## Films with (11-20) faces that contain copper: mean nearest-neighbour distance and work function

The 15 films with (11-20) faces that contain copper in the table below are compared by their mean nearest-neighbour distance and work function. Every entry is a calculated value, obtained with r2SCAN as implemented in the unnamed plane-wave code.

| crystal | crystal structure | film | mean nearest-neighbour distance (Å) | work function (eV) |
|---|---|---|---|---|
| ThCu2(11-20) | P6/mmm | 10.8 Å | 2.6569 | 3.7 |
| AlCu(11-20) | WC type | 5.5 Å | 2.4655 | 4.1 |
| ScInCu(11-20) | P6_3/mmc | 4.5 Å | 2.7262 | 4.2 |
| ZnCu(11-20) | R-3m | 6.6 Å | 2.5057 | 4.3 |
| CuAuSn2(11-20) | P312 | 7.3 Å | 2.6301 | 4.3 |
| CuAuPdSn2(11-20) | P3m1 | 6.7 Å | 2.6402 | 4.5 |
| Al4CuPt(11-20) | R-3m | 8.2 Å | 2.4625 | 4.5 |
| Al3Cu2(11-20) | P-3m1 | 6.1 Å | 2.4782 | 4.7 |
| ScCu2N2Cl(11-20) | P-6m2 | 6.3 Å | 1.9970 | 4.7 |
| InCuO2(11-20) | P3m1 | 7.0 Å | 1.9648 | 4.7 |
| Al6Cu3Ir(11-20) | P3m1 | 8.3 Å | 2.4529 | 4.7 |
| CuAu(11-20) | WC type | 7.1 Å | 2.5540 | 4.8 |
| Al6Ni2CuPt(11-20) | P3m1 | 8.2 Å | 2.4191 | 4.8 |
| CuGeAsSe(11-20) | R3m | 5.9 Å | 2.3741 | 5.3 |
| CuSiAsS(11-20) | R3m | 5.6 Å | 2.2116 | 5.4 |

Crystals with a larger work function tend, on the whole, to have a smaller mean nearest-neighbour distance. One departure from the rule concerns CuAuPdSn2(11-20) and AlCu(11-20). Although CuAuPdSn2(11-20) has the larger work function (4.5 eV, compared with 4.1 eV), its mean nearest-neighbour distance of 2.6402 Å is larger than the 2.4655 Å of AlCu(11-20). The largest work function in the table belongs to CuSiAsS(11-20) (5.4 eV), the smallest to ThCu2(11-20) (3.7 eV).